Calculations with HSE12 in VASP 6.6.1 give the minimum direct gaps of the 9 crystals that contain oxygen listed in the table below. The structures used here are not relaxed with the present method but had been relaxed earlier with r2SCAN. The mean atomic mass in the table is not a result of the calculations. It follows directly from the formula.

<table>
<tr><th>crystal</th><th>structure</th><th>mean atomic mass (u)</th><th>minimum direct gap (eV)</th></tr>
<tr><td>TiO2</td><td>Pbca</td><td>27</td><td>4.4</td></tr>
<tr><td>GeO2</td><td>Pbca</td><td>35</td><td>4.8</td></tr>
<tr><td>In2O3</td><td>C2/m</td><td>56</td><td>3.1</td></tr>
<tr><td>SnO2</td><td>Pbca</td><td>50</td><td>3.6</td></tr>
<tr><td>ScTa3O9</td><td>Pnma</td><td>56</td><td>4.6</td></tr>
<tr><td>LaTa3O9</td><td>Pnma</td><td>64</td><td>4.7</td></tr>
<tr><td>LuTa3O9</td><td>Pnma</td><td>66</td><td>4.7</td></tr>
<tr><td>MgBi2O6</td><td>Cmmm</td><td>60</td><td>0.7</td></tr>
<tr><td>YTa3O9</td><td>Pnma</td><td>60</td><td>4.7</td></tr>
</table>

Between the minimum direct gap and the mean atomic mass no clear relation can be seen in this table. It is useful to split the table. The 4 crystals that contain tantalum average 4.7 eV in minimum direct gap, while the others average 3.3 eV.